Density and volume per atom across crystals of space group Pmmm

Here are density and volume per atom for 12 crystals of space group Pmmm. None of these are measured. They were calculated with LAK in VASP 6.6.1. The mean atomic mass is not a calculated result. It follows from the formula.

| crystal | density (g/cm³) | volume per atom (Å³) | mean atomic mass (u) |
|---|---|---|---|
| VAlB4 | 4.16 | 8.05 | 20.19 |
| TaAlB4 | 7.85 | 8.86 | 41.86 |
| NbAlB4 | 5.03 | 8.97 | 27.19 |
| HfTiO4 | 6.88 | 11.69 | 48.39 |
| ZrHf2TiO8 | 7.03 | 12.28 | 52.01 |
| Zr3GeO8 | 5.32 | 12.34 | 39.52 |
| CoIrRuW | 16.23 | 13.71 | 134.02 |
| Ta2Ni3Ru3 | 12.57 | 13.89 | 105.15 |
| TiPtSi2 | 8.66 | 14.34 | 74.78 |
| BaSrZrHfO6 | 6.68 | 14.69 | 59.07 |
| HfTi2TaSi4 | 7.43 | 15.85 | 70.94 |
| TaNbSi2 | 8.57 | 15.98 | 82.51 |

Compare mean atomic mass and volume per atom. In most cases, the crystal with the higher mean atomic mass also has the larger volume per atom. Compare CoIrRuW with HfTi2TaSi4. CoIrRuW has the higher mean atomic mass: 134.02 u against 70.94 u. Its volume per atom is smaller, though: 13.71 Å³ against 15.85 Å³. HfTiO4 and Zr3GeO8 are another exception. The mean atomic mass of HfTiO4 is higher, 48.39 u against 39.52 u. Yet its volume per atom is smaller: 11.69 Å³ against 12.34 Å³. 3 crystals here contain boron. Their mean volume per atom is 8.63 Å³. For the others, it is 13.86 Å³. Going down a group gives this series: VAlB4 8.05 Å³, NbAlB4 8.97 Å³, TaAlB4 8.86 Å³. The volume per atom shows no steady trend. TaNbSi2 has the largest volume per atom, at 15.98 Å³. VAlB4 has the smallest, at 8.05 Å³.

Keep in mind that some of these crystals exist only on paper. The calculations do not show which ones can be made.